Listed here are 10 crystals that contain aluminium with their density and volume per atom, calculated at the PET-MAD-S 1.6+D3(BJ) level using UPET 0.3.1. I obtained the mean atomic mass from the formula, not from the calculations.

```
crystal     structure  density (g/cm³)  volume per atom (Å³)  mean atomic mass (u)
Al3BN4             Cm             3.34                 9.174                  18.5
YAl4N5           R-3m             4.73                 9.366                  26.7
Sc4AlInN6        Cmmm             5.13                10.951                  33.8
AlGa5P6            Cm             3.89                19.979                  46.8
Al3Ga2As5       I-4m2             4.38                22.539                  59.5
AlGaSbP          P3m1             4.29                24.126                  62.4
Al2In2SbP3       Cmm2             4.19                24.686                  62.3
AlIn7S8            Cm             4.39                25.689                  68.0
Al2TeSe         P-6m2             3.87                27.930                  65.1
InAlSb2          P3m1             5.06                31.606                  96.3
```

InAlSb2 has the largest volume per atom in the table, at 31.606 Å³, while Al3BN4 has the smallest, at 9.174 Å³. As a tendency, the mean atomic mass and the volume per atom rise together: the crystals whose mean atomic mass is higher are mostly those whose volume per atom is larger. AlGaSbP does not fit this tendency: its mean atomic mass is higher than that of Al2In2SbP3 (62.4 u against 62.3 u), yet its volume per atom is smaller (24.126 Å³ against 24.686 Å³). The 3 crystals that contain nitrogen have a mean volume per atom of 9.830 Å³, and the others one of 25.222 Å³.